**Calculated values of volume per atom and band gap for crystals of space group Fd-3m that contain oxygen**

Calculations with PBE, carried out in VASP 6.6.1, gave the volume per atom and band gap of 9 crystals of space group Fd-3m that contain oxygen shown in the table. Unlike the other columns, the mean atomic mass was derived from the chemical formula rather than from the calculations.

| crystal | volume per atom (Å³) | mean atomic mass (u) | band gap (eV) |
|---|---|---|---|
| Gd2Sn2O7 | 13.468 | 60.4 | 2.641 |
| NaTe2O6 | 15.889 | 41.6 | 0.000 |
| CsOs2O6 | 15.083 | 67.7 | 0.000 |
| Co3O4 | 9.492 | 34.4 | 0.345 |
| RbAlO2 | 16.698 | 36.1 | 3.360 |
| KAlO2 | 16.409 | 24.5 | 2.925 |
| Pb2P2O7 | 11.628 | 53.5 | 0.000 |
| NaAlO2 | 16.053 | 20.5 | 1.403 |
| CsAlO2 | 17.275 | 48.0 | 4.275 |

Crystals with a larger volume per atom generally had a larger band gap, although the trend was not strict. For NaTe2O6 and Gd2Sn2O7, the relation was reversed: NaTe2O6 had the larger volume per atom (15.889 Å³, compared with 13.468 Å³), yet its band gap (0.000 eV) was smaller than that of Gd2Sn2O7 (2.641 eV). Replacing one element by the next one down its group increased the band gap at every step: NaAlO2 1.403 eV, KAlO2 2.925 eV, RbAlO2 3.360 eV, CsAlO2 4.275 eV.